### Density and mean nearest-neighbour distance for a set of crystals of space group Pmm2 that contain oxygen

Using MACE with MACE-MPA-0+D3(BJ), we calculated the density and mean nearest-neighbour distance of 12 crystals of space group Pmm2 that contain oxygen. Here are the numbers. The mean atomic mass column is derived from the formula alone and is not part of the computed results.

| crystal | density (g/cm³) | mean atomic mass (u) | mean nearest-neighbour distance (Å) |
|---|---|---|---|
| TaVO5 | 5.601 | 44.56 | 1.83 |
| HfTi2GeO8 | 5.661 | 39.57 | 1.90 |
| Hf3SiO8 | 8.932 | 57.63 | 1.90 |
| HfTi2VO8 | 6.240 | 37.76 | 1.94 |
| Hf3TiO8 | 9.107 | 59.28 | 1.99 |
| HfTiPb2O6 | 8.978 | 73.68 | 2.06 |
| ZrHf3O8 | 9.347 | 62.89 | 2.06 |
| ZrSnO4 | 5.909 | 45.66 | 2.09 |
| Ba3Ti2SnO9 | 6.328 | 51.36 | 2.13 |
| HfSnPb2O6 | 9.501 | 80.76 | 2.14 |
| Ba2HfTiO6 | 7.128 | 59.70 | 2.15 |
| BaSrZrSnO6 | 6.107 | 53.09 | 2.22 |

The highest density in the table belongs to HfSnPb2O6 (9.501 g/cm³), and the lowest to TaVO5 (5.601 g/cm³). On the whole, the density goes up with the mean atomic mass: where the mean atomic mass is higher, the density is mostly higher too. The trend does not hold for TaVO5 and HfTi2VO8. The mean atomic mass is 44.56 u for TaVO5 and 37.76 u for HfTi2VO8, while the density is 5.601 g/cm³ for TaVO5, which is lower than the 6.240 g/cm³ of HfTi2VO8. Although the atoms in TaVO5 are heavier than those in HfTi2VO8, TaVO5 is less dense, because each atom occupies more volume: 13.21 Å³ compared with 10.05 Å³.